### Computed electron affinity, surface energy relative to the bulk and H2 and minimum direct gap across films that contain germanium

This table brings together the electron affinity, surface energy relative to the bulk and H2 and minimum direct gap of 10 films that contain germanium. The numbers come from calculations with PBE in VASP 6.6.1.

| crystal | crystal structure | film | electron affinity (eV) | surface energy against bulk and H2 (J/m²) | minimum direct gap (eV) |
|---|---|---|---|---|---|
| Si3Ge(001) | C2/m | 20.0 Å, H-capped | 3.82 | 0.470 | 1.00 |
| Ge3Sn2(100) | C2/m | 12.5 Å, H-capped | 4.30 | 0.420 | 0.21 |
| Ge2Sn(11-20) | P-3m1 | 8.6 Å, H-capped | 3.88 | 0.348 | 0.71 |
| SiGe3Sn2(010) | Cm | 6.4 Å, H-capped | 3.57 | 0.328 | 1.51 |
| SiGeSn2(11-20) | R3m | 4.3 Å, H-capped | 3.33 | 0.325 | 1.92 |
| Si3Ge2(100) | C2/m | 5.7 Å, H-capped | 3.36 | 0.280 | 1.57 |
| SiGe3(11-20) | P3m1 | 8.0 Å, H-capped | 3.35 | 0.268 | 1.61 |
| SiGe2Sn(11-20) | R3m | 6.3 Å, H-capped | 3.55 | 0.230 | 1.43 |
| SiGe(110) | zinc blende | 15.9 Å, H-capped | 3.55 | 0.224 | 0.93 |
| Si2Ge3Sn(11-20) | P3m1 | 4.1 Å, H-capped | 3.14 | 0.201 | 1.99 |

At the top of the range, the surface energy relative to the bulk and H2 of Si3Ge(001) is highest, at 0.470 J/m². At the bottom sits Si2Ge3Sn(11-20), with 0.201 J/m². As a rule, though not without exceptions, a crystal with a higher surface energy relative to the bulk and H2 in this table also has a larger electron affinity. Not every crystal fits, though. SiGeSn2(11-20) has a surface energy relative to the bulk and H2 of 0.325 J/m² against 0.224 J/m² for SiGe(110), but its electron affinity, at 3.33 eV, is smaller than the 3.55 eV of SiGe(110).